## Computed elastic constant C13 and mean nearest-neighbour distance of crystals that contain aluminium

The table lists 10 crystals that contain aluminium with their elastic constant C13 and mean nearest-neighbour distance. All values were calculated with rev-vdW-DF2 in CP2K 2026.2.

```
crystal   structure  C13 (GPa)  mean nearest-neighbour distance (Å)
SrAl2Te4       I422         16                                2.773
AlInTe2       P-6m2          9                                2.744
Al2TeSe         R3m         11                                2.574
AlGaSbAs        R3m         26                                2.544
AlAs       wurtzite         31                                2.477
Al3AsP2       I-4m2         58                                2.401
AlP        wurtzite         40                                2.379
Sc2AlN3       P-3m1         88                                2.166
TiAlC2       P4/mmm        126                                2.150
YAl2InN4      P-42m        123                                2.009
```

A higher elastic constant C13 tends to go with a smaller mean nearest-neighbour distance. The rule does not hold for every pair. SrAl2Te4 and AlInTe2 form an exception. The elastic constant C13 of SrAl2Te4 is 16 GPa, against 9 GPa for AlInTe2. The mean nearest-neighbour distance of SrAl2Te4 is 2.773 Å, which is larger than the 2.744 Å of AlInTe2. A mean elastic constant C13 of 12 GPa holds for the 3 crystals that contain tellurium. The remaining crystals give a mean of 70 GPa.